This table holds the transverse speed of sound, elastic constant C11 and maximum zone-centre phonon frequency without LO shift for 20 crystals of space group P3m1 that contain sulfur. None of it is measured: the numbers were computed with PET-OMAD-S, using UPET 0.3.1.

| crystal | transverse speed of sound (km/s) | C11 (GPa) | max. phonon at Γ, no LO shift (cm⁻¹) |
|---|---|---|---|
| ZnBe2Cd3Se5S | 2.092 | 83.1 | 531.64 |
| CdHg5Te3S3 | 1.341 | 63.8 | 263.44 |
| MgHg3Se2S2 | 1.340 | 70.2 | 291.04 |
| Mg2Zn2TeS3 | 2.374 | 82.5 | 385.78 |
| Cu2TeS | 1.332 | 81.8 | 343.94 |
| Zn3Be3Se5S | 2.826 | 120.8 | 541.00 |
| Zn4Te2SeS | 2.174 | 90.4 | 312.69 |
| CdHg3TeS3 | 1.344 | 68.3 | 281.31 |
| SnPbSeS | 1.692 | 49.8 | 197.44 |
| MgZnCd2S4 | 2.194 | 86.7 | 374.55 |
| Mg2Zn3Hg3S8 | 1.928 | 84.8 | 395.39 |
| Cd3TeSeS | 1.609 | 71.8 | 262.12 |
| MgHg3Te2S2 | 1.413 | 63.5 | 332.71 |
| Mg4TeSe2S | 1.880 | 64.5 | 358.12 |
| Mg3Cd3Se5S | 1.755 | 68.8 | 348.32 |
| Zn3Hg3TeS5 | 1.775 | 84.2 | 327.13 |
| Pb4TeSe2S | 1.223 | 52.4 | 204.23 |
| Zn3BeSeS3 | 2.941 | 126.2 | 570.24 |
| Zn3Cd3TeS5 | 1.995 | 88.7 | 330.47 |
| In2CS | 2.422 | 132.0 | 521.75 |

On the whole, the transverse speed of sound goes up as the maximum zone-centre phonon frequency without LO shift goes up. Expect some exceptions. Take Cu2TeS (maximum zone-centre phonon frequency without LO shift 343.94 cm⁻¹, transverse speed of sound 1.332 km/s) and SnPbSeS (maximum zone-centre phonon frequency without LO shift 197.44 cm⁻¹, transverse speed of sound 1.692 km/s). The first has the higher maximum zone-centre phonon frequency without LO shift, but its transverse speed of sound is lower, which goes against the trend. The maximum zone-centre phonon frequency without LO shift ranges from 197.44 cm⁻¹ for SnPbSeS up to 570.24 cm⁻¹ for Zn3BeSeS3.